## Point defects in crystals that contain selenium, with calculated maximum shift of a host atom, gap between filled and empty levels and outward shift of the neighbours

Each row holds one of 6 point defects in crystals that contain selenium. The columns give the maximum shift of a host atom, gap between filled and empty levels and outward shift of the neighbours, calculated with PBEsol+D3 in SIESTA.

| crystal | crystal structure | defect | max. shift of a host atom (Å) | gap between filled and empty levels (eV) | mean outward shift of neighbours (Å) |
|---|---|---|---|---|---|
| Se | P3_221 | Se vacancy, cell of 26 atoms | 0.3 | 0.0 | -0.280 |
| Cd3SeS2 | P3m1 | S vacancy (site 1 of 4), cell of 35 atoms | 0.8 | 0.9 | -0.428 |
| Zn5Se4S | R3m | Zn vacancy (site 5 of 5), cell of 29 atoms | 0.3 | 0.0 | -0.255 |
| Bi4Se3 | R-3m | Se vacancy (6-fold site), cell of 27 atoms | 0.1 | 0.0 | -0.112 |
| GaSe | – | Se vacancy, sheet, cell of 35 atoms | 0.4 | 1.0 | -0.322 |
| GeSnSe4 | I-4 | Ge vacancy, +0.8% biaxial strain in the (001) plane, cell of 29 atoms | 0.9 | 0.8 | -0.633 |

The outward shift of the neighbours ranges from -0.633 Å for the Ge vacancy in GeSnSe4 to -0.112 Å for the Se vacancy in Bi4Se3. A larger outward shift of the neighbours tends to go with a smaller maximum shift of a host atom. The rule does not hold for every pair.